**Crystals that contain potassium compared by volume per atom and effective hole mass**

For 7 crystals that contain potassium, we calculated the volume per atom and effective hole mass with r2SCAN+D4, using VASP 6.6.1. The results are collected in the table that follows.

```
crystal,structure,volume per atom (Å³),hole mass (mₑ)
KN3,R-3m,19.91,2.274
K3NaTe2O6,P-3,17.95,2.041
KCl,rock salt,30.75,1.700
K4ICl3,Pm-3m,34.71,1.347
K4BrCl3,Im-3m,27.62,1.199
K4Br3Cl,Im-3m,29.90,1.095
KI,rock salt,43.92,1.080
```

On the whole, the effective hole mass and the volume per atom move in opposite directions: where the effective hole mass is larger, the volume per atom is usually smaller. Compare KCl and K4BrCl3: the effective hole mass is larger for KCl (1.700 mₑ, against 1.199 mₑ), while the volume per atom is larger (30.75 Å³, against 27.62 Å³). The crystals K4Br3Cl and KI have nearly the same effective hole mass, 1.095 mₑ and 1.080 mₑ, yet their volume per atom differs clearly: 29.90 Å³ against 43.92 Å³. Of the crystals in the table, 4 contain chlorine. Their mean effective hole mass is 1.335 mₑ, against 1.798 mₑ for the others.